This table holds density of states near the Fermi level, mean nearest-neighbour distance and formation energy for 16 crystals of space group Immm. The values come from PBE calculations run in GPAW 26.7.0. The mean atomic mass needs no calculation, since the formula already fixes it.

| crystal | DOS within 0.2 eV of the Fermi level (states/eV per atom) | mean nearest-neighbour distance (Å) | formation energy (eV/atom) | mean atomic mass (u) |
|---|---|---|---|---|
| Na2Au3 | 0.2 | 2.857 | −0.3353 | 127.38 |
| Ru2MoSi6 | 0.3 | 2.491 | −0.3399 | 51.84 |
| Al2Ni | 0.3 | 2.550 | −0.3925 | 37.55 |
| Ti2TaC3 | 0.3 | 2.182 | −0.8662 | 52.12 |
| Co2MoB4 | 0.3 | 1.938 | −0.4075 | 36.72 |
| TaNb2C3 | 0.3 | 2.232 | −0.6483 | 67.13 |
| CoIr2Si6 | 0.4 | 2.364 | −0.4617 | 67.99 |
| Al2Cu | 0.4 | 2.703 | −0.0758 | 39.17 |
| Sc3RuC4 | 0.4 | 1.884 | −0.5485 | 35.50 |
| Ti2NbN3 | 0.4 | 2.129 | −1.4741 | 38.44 |
| Ta2VC3 | 0.4 | 2.177 | −0.5652 | 74.81 |
| Co2RuSi6 | 0.5 | 2.344 | −0.3751 | 43.05 |
| ZrWGe2 | 0.5 | 2.646 | −0.0726 | 105.08 |
| InNi2Bi | 0.6 | 2.772 | 0.1717 | 110.30 |
| TiRu3 | 1.0 | 2.552 | −0.0929 | 87.77 |
| Ni2Pt | 1.5 | 2.576 | −0.0609 | 104.16 |

- The mean nearest-neighbour distance and the formation energy tend to rise together: a larger mean nearest-neighbour distance usually comes with a higher formation energy.
- Na2Au3 and Ni2Pt go against this. The mean nearest-neighbour distance is 2.857 Å for Na2Au3 and 2.576 Å for Ni2Pt, while the formation energy is −0.3353 eV/atom for Na2Au3 and −0.0609 eV/atom for Ni2Pt, so Na2Au3 has the lower formation energy despite its larger mean nearest-neighbour distance.
- Another case that does not fit is TaNb2C3 compared with Co2MoB4. With 2.232 Å, TaNb2C3 has a larger mean nearest-neighbour distance than Co2MoB4 with 1.938 Å, and still the formation energy of TaNb2C3 (−0.6483 eV/atom) is lower than that of Co2MoB4 (−0.4075 eV/atom).